**Crystals that contain oxygen: mean nearest-neighbour distance and density**

We report the mean nearest-neighbour distance and density of 10 crystals that contain oxygen, calculated at the MACE-MPA-0 level with MACE 0.3.16. The formula alone determines the mean atomic mass listed in the table.

| crystal | mean atomic mass (u) | mean nearest-neighbour distance (Å) | density (g/cm³) |
|---|---|---|---|
| Lu2Pb2O7 (Fd-3m) | 80 | 2.201 | 9.83 |
| Rb2PbO3 (Cmcm) | 71 | 2.361 | 5.53 |
| SnBiO4 (I-4m2) | 65 | 2.118 | 6.79 |
| Ru2CO (P-6m2) | 58 | 2.083 | 9.44 |
| RbLaCuO3 (Imm2) | 56 | 2.133 | 5.82 |
| KLaTiBiO6 (F-43m) | 53 | 2.171 | 6.24 |
| BaSr2Ru3O9 (Cmmm) | 51 | 2.155 | 6.53 |
| SiGeS2O2 (Cmmm) | 33 | 2.040 | 4.03 |
| Mg5CuO6 (Cmmm) | 23 | 2.120 | 4.03 |
| TiSi3O8 (P-4m2) | 22 | 1.637 | 1.90 |

Crystals with a higher density tend to have a higher mean atomic mass as well. An exception is BaSr2Ru3O9, whose density of 6.53 g/cm³ exceeds that of Rb2PbO3 (5.53 g/cm³), yet whose mean atomic mass (51 u) is lower than that of Rb2PbO3 (71 u).

More room per atom explains why Rb2PbO3 is less dense than BaSr2Ru3O9 although its atoms are heavier. Its volume per atom is 21.312 Å³, compared with 12.872 Å³, and density is mean atomic mass over volume per atom. With 9.83 g/cm³, the density of Lu2Pb2O7 is the highest in the set. At the other end, TiSi3O8 has 1.90 g/cm³.